Calculations with EAM in LAMMPS gave the maximum zone-centre phonon frequency without LO shift, volume per atom and shear modulus shown here. The table contains 9 crystals that contain nickel.

```
crystal,"max. phonon at Γ, no LO shift (cm⁻¹)",volume per atom (Å³),shear modulus (GPa)
Ni5Pt (C2/m),304,11.2,77
Fe3CoNi3 (Cm),290,11.2,52
Ni7Au (P4/mmm),288,11.6,67
Ni5Pd (C2/m),300,11.7,70
CoNi3Pt2 (Cm),281,11.9,60
AlNi2Cu3 (Pm),339,12.3,32
Ni2Pd (CdI2 type),259,12.5,53
Co3Ni3Pd4 (Cm),267,12.8,45
Fe2Ni3Au3 (P-4m2),224,13.4,37
```

In most cases, the crystal with the larger volume per atom has the lower shear modulus. Some pairs break this pattern. Ni5Pd and Fe3CoNi3 go against this tendency. Ni5Pd has the larger volume per atom of the two (11.7 Å³ against 11.2 Å³). Yet its shear modulus is higher (70 GPa against 52 GPa). The highest shear modulus in the table belongs to Ni5Pt, at 77 GPa. The lowest belongs to AlNi2Cu3, at 32 GPa.